# How sheets that contain zirconium differ in band gap, ionisation energy and mean nearest-neighbour distance

None of the values below were measured. The band gap, ionisation energy and mean nearest-neighbour distance of these 7 sheets that contain zirconium were calculated with optB88-vdW in CP2K 2026.2.

| crystal | form | band gap (eV) | ionisation energy (eV) | mean nearest-neighbour distance (Å) |
|---|---|---|---|---|
| ZrS2 | parallel, S over a deeper S | 1.1 | 6.83 | 2.58 |
| ZrHf2S6 | 2 layers | 1.2 | 6.78 | 2.55 |
| ZrHf4TiS12 | single layer | 0.9 | 6.69 | 2.51 |
| Zr2PtSnS8 | 2 layers | 1.0 | 6.60 | 2.48 |
| ZrHfSnSeS5 | single layer | 0.8 | 6.54 | 2.55 |
| ZrO2 | single layer | 4.4 | 8.10 | 2.13 |
| ZrIN | 2 layers | 0.7 | 5.45 | 2.47 |

- Looking at ionisation energy alone, ZrO2 leads with 8.10 eV, and ZrIN trails with 5.45 eV.
- By and large, the larger the band gap, the higher the ionisation energy.
- The tendency has exceptions, among them ZrHf2S6 and ZrS2. Although the band gap of ZrHf2S6 is larger, at 1.2 eV against 1.1 eV, its ionisation energy is lower: 6.78 eV against 6.83 eV.